The table below lists mean nearest-neighbour distance and lattice parameter c for 8 crystals of space group I4_1/amd that contain fluorine, calculated with PBE in VASP. The mean atomic mass column is derived from the formula and was not calculated.

| crystal | mean nearest-neighbour distance (Å) | mean atomic mass (u) | c (Å) |
|---|---|---|---|
| LiCrF4 | 1.88 | 22.49 | 6.8477 |
| PdF2 | 2.11 | 48.14 | 9.6267 |
| MgZnF4 | 2.17 | 27.61 | 10.0705 |
| LiMnF4 | 1.87 | 22.98 | 7.0931 |
| ZnHgF4 | 2.28 | 56.99 | 10.6011 |
| ZnCdF4 | 2.26 | 42.30 | 10.5209 |
| LiCoF4 | 1.84 | 23.64 | 7.4881 |
| LiFeF4 | 1.87 | 23.13 | 6.9125 |

Of all entries, ZnHgF4 shows the largest mean nearest-neighbour distance and LiCoF4 the smallest: 2.28 Å against 1.84 Å. The table shows a tendency for lattice parameter c to be larger where mean nearest-neighbour distance is larger. LiCrF4 and LiCoF4 run against this tendency. LiCrF4 has the larger mean nearest-neighbour distance, 1.88 Å against 1.84 Å, yet its lattice parameter c is smaller: 6.8477 Å against 7.4881 Å.